Films with (0001) faces: density of states near the Fermi level and work function

Calculated density of states near the Fermi level and work function are given for 15 films with (0001) faces, using PBE as implemented in GPAW.

```
crystal,crystal structure,film,DOS within 0.2 eV of the Fermi level (states/eV per atom),work function (eV)
NiPdRe6(0001),–,"9 Å, Pd at the surface",0.563,5.3
Co(0001),–,"12 Å, Co at the surface",0.837,5.0
Ru3Re(0001),P6_3/mmc,6.5 Å,0.801,4.9
Cu(0001),hcp,19.1 Å,0.346,4.8
TaCo3(0001),R-3m,4.2 Å,1.957,4.7
Zn(0001),–,"7 Å, Zn at the surface",0.204,4.2
Hf3Sb(0001),P6_3/mmc,10.3 Å,0.759,4.1
Fe2Ni(0001),P-3m1,9.8 Å,1.148,4.0
HfSn2(0001),–,"13 Å, Sn at the surface",0.616,4.0
Ti(0001),P6/mmm,4.7 Å,1.738,4.0
TiW4(0001),R-3m,4.6 Å,1.349,3.8
Sc(0001),hcp,10.3 Å,2.736,3.5
Tl(0001),hcp,13.9 Å,0.525,3.4
Mg3Au(0001),P-3c1,12.9 Å,0.334,3.3
Cs(0001),hcp,8.8 Å,1.201,2.1
```

Work functions range from 2.1 eV for Cs(0001) to 5.3 eV for NiPdRe6(0001). The tabulated values show no consistent link between density of states near the Fermi level and work function.